**Maximum atomic spin moments for a set of crystals that contain hafnium**

Listed are 9 crystals that contain hafnium together with their maximum atomic spin moments. The numbers come from calculations with PBEsol, run in VASP. The mean atomic mass column is derived from the formula and is not a computed property.

| crystal | structure | max. spin moment of an atom (μB) | mean atomic mass (u) |
|---|---|---|---|
| YHf3Mn3Ge6 | P6mm | 2.057 | 94.23 |
| Hf5Cr2WN8 | Cm | 0.986 | 80.77 |
| Hf2TiTaO8 | Pmm2 | 0.599 | 59.48 |
| HfMn3Fe3Si4Ge2 | P1 | 1.613 | 59.11 |
| HfMn3Fe3Si5Ge | P1 | 1.577 | 55.68 |
| Hf2TiNbO8 | Cm | 0.315 | 52.15 |
| HfVMo2O8 | P-4m2 | 0.419 | 45.78 |
| HfTi2NbO8 | C222 | 0.154 | 41.26 |
| HfTi2VO8 | Imm2 | 0.888 | 37.76 |

By and large, the mean atomic mass and the maximum atomic spin moment rise together here: where the mean atomic mass is higher, the maximum atomic spin moment is usually larger too. Compare Hf2TiNbO8 with HfTi2VO8. The mean atomic mass is 52.15 u for Hf2TiNbO8 and 37.76 u for HfTi2VO8, so Hf2TiNbO8 has the higher mean atomic mass. Even so, its maximum atomic spin moment is smaller: 0.315 μB against 0.888 μB.